# Computed values of density and volume per atom for elemental crystals

I used ABINIT with AM05 to calculate the density and volume per atom for 8 elemental crystals. The table gives the values I obtained.

| crystal | structure | density (g/cm³) | volume per atom (Å³) |
|---|---|---|---|
| Mg | P6_3/mmc | 1.79 | 22.55 |
| Ti | hcp | 4.74 | 16.77 |
| Ge | Cmcm | 6.61 | 18.25 |
| Sb | R-3m | 6.69 | 30.21 |
| Sb | hcp | 7.83 | 25.83 |
| Nb | bcc | 8.80 | 17.54 |
| Pb | hcp | 11.49 | 29.95 |
| Au | hcp | 19.24 | 17.00 |

I could not find any clear relation between the volume per atom and the density in this table. Density is the mean atomic mass divided by the volume per atom. With the mass in u and the volume in Å³, multiplying by 1.6605 gives the density in g/cm³. The volume per atom is almost equal for Ti (16.77 Å³) and Au (17.00 Å³). Their density, however, differs clearly: 4.74 g/cm³ for Ti and 19.24 g/cm³ for Au.